### The elastic constant C13, mean nearest-neighbour distance and elastic constant C11 of crystals of space group P4/mmm that contain oxygen

The following table summarises calculated elastic constant C13, mean nearest-neighbour distance and elastic constant C11 for 11 crystals of space group P4/mmm that contain oxygen, obtained with PET-OMAD-S in UPET.

| crystal | C13 (GPa) | mean nearest-neighbour distance (Å) | C11 (GPa) |
|---|---|---|---|
| WSO6 | 0 | 1.75 | 519.50 |
| Ba2TiMoO6 | 112 | 2.15 | 324.63 |
| CrMoO6 | 50 | 1.82 | 526.85 |
| LuBi2IO4 | 34 | 2.41 | 175.77 |
| Ba2TaInO6 | 79 | 2.18 | 298.74 |
| ReWO6 | 46 | 1.88 | 633.15 |
| MoTeO6 | -7 | 1.91 | 500.87 |
| Sr2VInO6 | 79 | 2.09 | 276.90 |
| WSeO6 | -11 | 1.84 | 502.44 |
| Sr2ScNbO6 | 70 | 2.13 | 328.53 |
| Sr2ScTaO6 | 71 | 2.13 | 345.05 |

Of the crystals listed, LuBi2IO4 has the largest mean nearest-neighbour distance (2.41 Å), while the smallest mean nearest-neighbour distance belongs to WSO6 (1.75 Å). In these crystals, a larger mean nearest-neighbour distance generally goes along with a lower elastic constant C11. The trend does not hold for every pair. For Ba2TiMoO6 the mean nearest-neighbour distance is 2.15 Å, larger than the 2.09 Å of Sr2VInO6, but the elastic constant C11 of Ba2TiMoO6 is 324.63 GPa, which is higher than the 276.90 GPa found for Sr2VInO6.